Using GPAW with PBEsol, I calculated the band gap and electron affinity of 15 films with (11-20) faces, and these are the values. I used structures that had been relaxed beforehand with PBE.

```json
[
  {"crystal": "SrCaCu2Sb2(11-20)", "crystal structure": "P-3m1", "film": "9.0 Å", "band gap (eV)": 0.390, "electron affinity (eV)": 3.020},
  {"crystal": "GeSn(11-20)", "crystal structure": "R-3m", "film": "4.4 Å, H-capped", "band gap (eV)": 1.445, "electron affinity (eV)": 3.426},
  {"crystal": "CaGa2As2(11-20)", "crystal structure": "R-3m", "film": "8.1 Å", "band gap (eV)": 0.230, "electron affinity (eV)": 3.523},
  {"crystal": "MgZnO2(11-20)", "crystal structure": "P3m1", "film": "4.9 Å", "band gap (eV)": 2.140, "electron affinity (eV)": 3.629},
  {"crystal": "ZnHgBiBr(11-20)", "crystal structure": "P3m1", "film": "4.7 Å", "band gap (eV)": 1.348, "electron affinity (eV)": 3.661},
  {"crystal": "AlGa2SbP2(11-20)", "crystal structure": "P3m1", "film": "4.1 Å", "band gap (eV)": 1.708, "electron affinity (eV)": 3.755},
  {"crystal": "ZnCdHgSe3(11-20)", "crystal structure": "P3m1", "film": "4.3 Å", "band gap (eV)": 1.851, "electron affinity (eV)": 3.829},
  {"crystal": "GeTe(11-20)", "crystal structure": "R3m", "film": "4.2 Å", "band gap (eV)": 0.636, "electron affinity (eV)": 3.951},
  {"crystal": "HgZnTe2(11-20)", "crystal structure": "P3m1", "film": "6.8 Å", "band gap (eV)": 1.449, "electron affinity (eV)": 3.952},
  {"crystal": "MnCdS2(11-20)", "crystal structure": "R3m", "film": "8.2 Å", "band gap (eV)": 0.501, "electron affinity (eV)": 4.349},
  {"crystal": "Cd2AsBr(11-20)", "crystal structure": "P3m1", "film": "9.0 Å", "band gap (eV)": 0.817, "electron affinity (eV)": 4.356},
  {"crystal": "InBP2(11-20)", "crystal structure": "R3m", "film": "7.4 Å", "band gap (eV)": 0.552, "electron affinity (eV)": 4.469},
  {"crystal": "Ga2PN(11-20)", "crystal structure": "P3m1", "film": "5.3 Å", "band gap (eV)": 0.955, "electron affinity (eV)": 4.492},
  {"crystal": "InN(11-20)", "crystal structure": "wurtzite", "film": "5.4 Å", "band gap (eV)": 0.368, "electron affinity (eV)": 4.910},
  {"crystal": "LiNbS3(11-20)", "crystal structure": "R3c", "film": "9.5 Å", "band gap (eV)": 1.161, "electron affinity (eV)": 5.226}
]
```

The largest electron affinity I found is that of LiNbS3(11-20) (5.226 eV). The smallest electron affinity is that of SrCaCu2Sb2(11-20) (3.020 eV). Knowing the band gap of a crystal here says little about its electron affinity.